The density of states near the Fermi level, degree of spin polarisation near the Fermi level and net spin moment per atom of crystals of space group Fm-3m from calculation

The 9 crystals of space group Fm-3m in the table were treated with PBE in CP2K 2026.2, and their density of states near the Fermi level, degree of spin polarisation near the Fermi level and net spin moment per atom are given as calculated. Geometries come from a separate, earlier relaxation with PBEsol. The column of mean atomic mass is fixed by the composition and does not depend on the calculations.

| crystal | DOS within 0.2 eV of the Fermi level (states/eV per atom) | degree of spin polarisation (%) | mean atomic mass (u) | net moment per atom (μB) |
|---|---|---|---|---|
| Rb2KVF6 | 0.757 | 100.00 | 37.50 | 0.200 |
| KVAg2F6 | 0.798 | 91.16 | 41.98 | 0.165 |
| Sr2CuSbO6 | 0.192 | 67.80 | 45.65 | 0.198 |
| Sr2MgOsO6 | 0.351 | 76.49 | 48.58 | 0.192 |
| Ba2FeMoO6 | 0.185 | 100.00 | 52.24 | 0.400 |
| BaSrRu2O6 | 0.511 | 3.68 | 52.31 | 0.327 |
| GaFe3 | 0.947 | 47.56 | 59.31 | 1.609 |
| KVTl2F6 | 0.747 | 100.00 | 61.28 | 0.200 |
| InRePb2O6 | 0.326 | 98.45 | 81.14 | 0.200 |

No consistent trend links the degree of spin polarisation near the Fermi level to the density of states near the Fermi level here. Averaged over the 5 crystals that contain oxygen, the density of states near the Fermi level is 0.313 states/eV per atom, against 0.812 states/eV per atom for the rest.